### Point defects in crystals that contain manganese: maximum atomic spin moment and maximum gap near the Fermi level

For 6 point defects in crystals that contain manganese, the table gives the maximum atomic spin moment and maximum gap near the Fermi level. These are calculated values, obtained with revPBE in SIESTA. Structures were relaxed with PBE first, and the properties were then calculated on those fixed structures with a different method.

```
crystal    crystal structure                                     defect  max. spin moment of an atom (μB)  max. gap near the Fermi level (eV)
MnZnO2                    P1  O vacancy (site 3 of 4), cell of 31 atoms                               4.3                               0.948
Ti2MnNiO6                 R3        Ti-on-Mn antisite, cell of 40 atoms                               4.3                               0.606
K2MnTe2                 Ibam                                   12.5% Sb                               4.5                               0.577
Li2MnCl4              I4/mmm        Li-on-Mn antisite, cell of 28 atoms                               4.6                               1.892
MnZnF4                  Cmmm               Mn vacancy, cell of 23 atoms                               4.6                               1.307
CaMnF4                I4/mcm                 Ba-doped, cell of 24 atoms                               4.7                               2.580
```

Crystals with a larger maximum atomic spin moment tend to have a larger maximum gap near the Fermi level as well, though the trend has exceptions. The trend does not hold for K2MnTe2 with 12.5% Sb compared with the O vacancy in MnZnO2. Although K2MnTe2 with 12.5% Sb has the larger maximum atomic spin moment, 4.5 μB against 4.3 μB, its maximum gap near the Fermi level of 0.577 eV is smaller than the 0.948 eV of the O vacancy in MnZnO2.